## Table of refractive index at 193 nm, band gap, extinction coefficient at 589 nm and reflectance at 589 nm for crystals that contain indium

The table lists the refractive index at 193 nm, band gap, extinction coefficient at 589 nm and reflectance at 589 nm of 6 crystals that contain indium, calculated with TASK in VASP 6.6.1. These calculations use structures previously relaxed with r2SCAN.

| crystal | structure | refractive index at 193 nm | band gap (eV) | extinction coefficient at 589 nm | reflectance at 589 nm (%) |
|---|---|---|---|---|---|
| AlGa4In3Sb8 | Pm | 1.2 | 0.185 | 0.485 | 34.5 |
| AlGa4In3As8 | Pm | 2.0 | 0.839 | 0.172 | 29.2 |
| AlGa4In3P8 | Pm | 2.1 | 1.842 | 0.015 | 25.3 |
| AlGa4In3N8 | Pm | 2.4 | 1.728 | 0.162 | 17.7 |
| In2S3 | Cc | 2.4 | 3.023 | 0.000 | 15.5 |
| La2AlInO6 | R-3 | 2.6 | 5.764 | 0.000 | 10.7 |

The refractive index at 193 nm and the reflectance at 589 nm mostly move in opposite directions across the table. AlGa4In3Sb8 has the highest reflectance at 589 nm in the table, at 34.5 %, and La2AlInO6 the lowest, at 10.7 %. Down the group, the reflectance at 589 nm grows steadily: AlGa4In3N8 17.7 %, AlGa4In3P8 25.3 %, AlGa4In3As8 29.2 %, AlGa4In3Sb8 34.5 %.